Crystals of space group P6_3/mmc that contain nitrogen and their calculated mean nearest-neighbour distances

For 8 crystals of space group P6_3/mmc that contain nitrogen, the mean nearest-neighbour distances given here were obtained from PET-MAD-S 1.6+D3(BJ) calculations carried out with UPET. The mean atomic mass needs no calculation of the crystal and is obtained from the formula alone.

| crystal | mean atomic mass (u) | mean nearest-neighbour distance (Å) |
|---|---|---|
| Li3N | 9 | 2.016 |
| AlN | 20 | 1.900 |
| ScN | 29 | 2.130 |
| Ti4AlN3 | 33 | 2.170 |
| MgMoN2 | 37 | 2.116 |
| CaMoN2 | 41 | 2.195 |
| ZnMoN2 | 47 | 2.119 |
| Zr2SN2 | 49 | 2.267 |

There is a general tendency for the mean atomic mass to be higher in crystals whose mean nearest-neighbour distance is larger. This is not without exceptions. ScN, whose mean nearest-neighbour distance of 2.130 Å is larger than that of MgMoN2 (2.116 Å), has a mean atomic mass of 29 u, which is lower than the 37 u of MgMoN2. Ti4AlN3 and ZnMoN2 likewise depart from the tendency, since Ti4AlN3 has the larger mean nearest-neighbour distance (2.170 Å versus 2.119 Å) while its mean atomic mass of 33 u is lower than the 47 u found for ZnMoN2. ScN and ZnMoN2 have nearly the same mean nearest-neighbour distance, 2.130 Å and 2.119 Å, but clearly different values of the mean atomic mass, 29 u and 47 u.